## Minimum optical phonon frequency, shear modulus and longitudinal speed of sound of crystals of space group Cm

The table lists minimum optical phonon frequency, shear modulus and longitudinal speed of sound for 8 crystals of space group Cm, calculated with Tersoff in LAMMPS 22 Jul 2025.

```
crystal  min. optical phonon at Γ (cm⁻¹)  shear modulus (GPa)  longitudinal speed of sound (km/s)
Si7Ge5                             109.0                55.37                               6.635
Si5Ge7                             104.4                56.37                               6.181
Si13Ge                             122.5                52.40                               8.036
SiGe                               142.8                55.84                               6.397
Si11Ge                             132.8                52.52                               7.972
Si9Ge                              145.3                52.69                               7.884
SiGe11                             109.2                57.82                               5.499
Si9Ge5                             103.5                55.15                               6.830
```

The order by longitudinal speed of sound is the order by shear modulus reversed, entry for entry. The shear modulus is highest for SiGe11 (57.82 GPa) and lowest for Si13Ge (52.40 GPa).